The following table gives the Young's modulus, bulk modulus and density of 13 crystals that contain nitrogen, as calculated with MACE-MPA-0+D3(BJ) in MACE.

```
crystal      structure  Young's modulus (GPa)  bulk modulus (GPa)  density (g/cm³)
GaB3N4           P-43m                    498               309.1             4.65
AlSiCN            P3m1                    331               216.3             3.25
YSc7In4N12        I4mm                    313               187.6             5.94
ScInN2           Fd-3m                    283               186.3             6.57
LaSc4InN6         C2/m                    266               173.2             5.70
Si2Ge3SnN8          Pm                    173               171.4             4.85
Sc5GaN6          P-6m2                    198               164.3             4.10
Al2GaIn3N6        P3m1                    156               141.9             5.80
ScTaN2O           Cmmm                     81               137.5             5.57
ScAlIn2N4        P-42m                    132               134.2             5.37
ZrTiSi2N4O2         P1                    114                93.7             3.29
HfSiN2O             Cc                    128                88.2             5.59
BaNa2MgN2O8        P-3                     90                66.0             3.66
```

No clear relation between the bulk modulus and the density was evident in this table. For the rest of the table the mean density was 4.37 g/cm³, whereas for the 5 crystals that contain indium it was 5.88 g/cm³. The density ranged from 3.25 g/cm³ for AlSiCN to 6.57 g/cm³ for ScInN2.